Each row gives density, volume per atom and maximum zone-centre phonon frequency without LO shift for one of 17 crystals that contain rubidium. The numbers were calculated with PET-MAD-S 1.6, using UPET.

```json
[
  {"crystal": "Rb2GaAuH6", "structure": "Fm-3m", "density (g/cm³)": 5.86, "volume per atom (Å³)": 12.582, "max. phonon at Γ, no LO shift (cm⁻¹)": 961},
  {"crystal": "RbCdF3", "structure": "cubic perovskite", "density (g/cm³)": 4.94, "volume per atom (Å³)": 17.127, "max. phonon at Γ, no LO shift (cm⁻¹)": 429},
  {"crystal": "CsRbSnF6", "structure": "P3m1", "density (g/cm³)": 4.61, "volume per atom (Å³)": 18.048, "max. phonon at Γ, no LO shift (cm⁻¹)": 550},
  {"crystal": "CsRbMg2F6", "structure": "P4/mmm", "density (g/cm³)": 4.49, "volume per atom (Å³)": 14.079, "max. phonon at Γ, no LO shift (cm⁻¹)": 434},
  {"crystal": "Rb4TaGaF12", "structure": "P-3m1", "density (g/cm³)": 4.46, "volume per atom (Å³)": 16.969, "max. phonon at Γ, no LO shift (cm⁻¹)": 676},
  {"crystal": "Rb4PdPtC4", "structure": "P-3m1", "density (g/cm³)": 4.43, "volume per atom (Å³)": 25.940, "max. phonon at Γ, no LO shift (cm⁻¹)": 1810},
  {"crystal": "Rb4NbGaF12", "structure": "P-3m1", "density (g/cm³)": 3.96, "volume per atom (Å³)": 17.064, "max. phonon at Γ, no LO shift (cm⁻¹)": 667},
  {"crystal": "Rb4VGaF12", "structure": "P-3m1", "density (g/cm³)": 3.87, "volume per atom (Å³)": 16.448, "max. phonon at Γ, no LO shift (cm⁻¹)": 696},
  {"crystal": "Rb5AuSe3", "structure": "P-62m", "density (g/cm³)": 3.84, "volume per atom (Å³)": 41.381, "max. phonon at Γ, no LO shift (cm⁻¹)": 155},
  {"crystal": "CsRbTlBiCl6", "structure": "F-43m", "density (g/cm³)": 3.81, "volume per atom (Å³)": 36.832, "max. phonon at Γ, no LO shift (cm⁻¹)": 273},
  {"crystal": "Rb2Ge2H5Br", "structure": "P4/mmm", "density (g/cm³)": 3.62, "volume per atom (Å³)": 18.394, "max. phonon at Γ, no LO shift (cm⁻¹)": 948},
  {"crystal": "RbBr", "structure": "rock salt", "density (g/cm³)": 3.29, "volume per atom (Å³)": 41.734, "max. phonon at Γ, no LO shift (cm⁻¹)": 87},
  {"crystal": "Rb2Na2Se3S3", "structure": "Cm", "density (g/cm³)": 3.21, "volume per atom (Å³)": 28.481, "max. phonon at Γ, no LO shift (cm⁻¹)": 430},
  {"crystal": "Rb4SnS4", "structure": "P-43m", "density (g/cm³)": 3.19, "volume per atom (Å³)": 34.058, "max. phonon at Γ, no LO shift (cm⁻¹)": 325},
  {"crystal": "Rb3Sb", "structure": "P6_3/mmc", "density (g/cm³)": 3.16, "volume per atom (Å³)": 49.655, "max. phonon at Γ, no LO shift (cm⁻¹)": 92},
  {"crystal": "CsRbH2", "structure": "R-3m", "density (g/cm³)": 3.12, "volume per atom (Å³)": 29.294, "max. phonon at Γ, no LO shift (cm⁻¹)": 717},
  {"crystal": "Rb3BrCl2", "structure": "P-6m2", "density (g/cm³)": 2.99, "volume per atom (Å³)": 37.659, "max. phonon at Γ, no LO shift (cm⁻¹)": 162}
]
```

The highest maximum zone-centre phonon frequency without LO shift in the table belongs to Rb4PdPtC4, at 1810 cm⁻¹. The lowest belongs to RbBr, at 87 cm⁻¹. On the whole, the maximum zone-centre phonon frequency without LO shift is lower in crystals whose volume per atom is larger. An example against the trend: Rb4PdPtC4 has a volume per atom of 25.940 Å³, CsRbMg2F6 one of 14.079 Å³. The maximum zone-centre phonon frequency without LO shift of Rb4PdPtC4 is 1810 cm⁻¹, which is higher than 434 cm⁻¹ for CsRbMg2F6. Another exception is CsRbH2 compared with RbCdF3. The larger volume per atom belongs to CsRbH2, with 29.294 Å³ versus 17.127 Å³ for RbCdF3. The maximum zone-centre phonon frequency without LO shift of CsRbH2 is still higher, at 717 cm⁻¹ versus 429 cm⁻¹ for RbCdF3.